## Data on electron affinity, ionisation energy and minimum direct gap for sheets that contain iodine

Values of electron affinity, ionisation energy and minimum direct gap are given for 15 sheets that contain iodine. All were calculated with HSE06@PBE in GPAW. The crystal structures were relaxed beforehand with PBE+D3(BJ).

| crystal | form | electron affinity (eV) | ionisation energy (eV) | minimum direct gap (eV) |
|---|---|---|---|---|
| Cd2AsI | single layer | 3.6 | 4.61 | 1.00 |
| InAgI4 | 2 layers | 4.8 | 6.27 | 1.63 |
| NbIBrO | 2 layers | 4.2 | 5.80 | 1.86 |
| Ga2Te2ICl | 2 layers | 3.8 | 6.23 | 2.55 |
| BiIO | 3 layers | 4.5 | 6.84 | 2.67 |
| BiSbI6 | 3 layers | 3.7 | 6.50 | 2.79 |
| SnPbI4 | 2 layers | 3.5 | 6.31 | 2.80 |
| PbI2 | 4 layers | 3.6 | 6.54 | 2.90 |
| MgHgI4 | single layer | 3.9 | 6.78 | 3.01 |
| BiI3 | 3 layers | 3.7 | 6.79 | 3.08 |
| CdGeI4 | 2 layers | 3.7 | 6.26 | 3.09 |
| CdI2 | 2 layers | 3.6 | 6.83 | 3.41 |
| LiIO4 | 4 layers | 6.0 | 9.76 | 3.75 |
| YBiI6 | 2 layers | 3.2 | 7.05 | 3.86 |
| LaYI2O2 | single layer | 2.2 | 6.93 | 4.98 |

Of all entries, LiIO4 has the highest ionisation energy, 9.76 eV, and Cd2AsI the lowest ionisation energy, 4.61 eV. Crystals with a larger minimum direct gap tend to have a higher ionisation energy.

Against the trend, CdGeI4, although its minimum direct gap (3.09 eV) is larger than that of BiIO (2.67 eV), has an ionisation energy of 6.26 eV, which is lower than the 6.84 eV of BiIO. Among the 4 crystals that contain oxygen, the ionisation energy averages 7.33 eV. The other crystals average 6.38 eV.